**A survey of volume per atom and formation energy in crystals of three elements**

Calculations with PBE in VASP supplied the volume per atom and formation energy for the 19 crystals of three elements listed here.

```
crystal    structure  volume per atom (Å³)  formation energy (eV/atom)
Tm5Cr2Si2       Cmce                  23.1                       -0.12
PrNi2Sn3        Cmcm                  21.5                       -0.28
LaAl3Pt         I4mm                  20.6                       -0.86
Sm3Fe2Ge7       Cmmm                  19.2                       -0.56
Ni2PBr           R3m                  18.4                       -0.05
TaCrP2          P3m1                  18.0                        0.03
La6V23C        Fm-3m                  17.1                        0.33
CeNO4           Cmcm                  17.0                       -1.62
CaV9Rh      P6_3/mmc                  16.3                        0.32
HoCr4Al8      I4/mmm                  15.4                       -0.21
Hf9Fe8Ni3       I4/m                  15.1                       -0.27
YMn2Ni3       P6/mmm                  14.9                       -0.18
HfTaFe4        P-3m1                  13.6                       -0.26
Li2TbFe9        R-3m                  13.6                        0.14
Co2Cu2As          P2                  12.9                        0.17
TaNbCo6        P-6m2                  12.0                       -0.21
CrReO4          Immm                  10.5                       -1.72
Al7InN8         Cmmm                   9.1                       -0.95
LiNi3H4        Pm-3m                   6.4                       -0.16
```

The formation energy ranges from -1.72 eV/atom for CrReO4 to 0.33 eV/atom for La6V23C. Knowing the formation energy of one of these crystals says little about its volume per atom.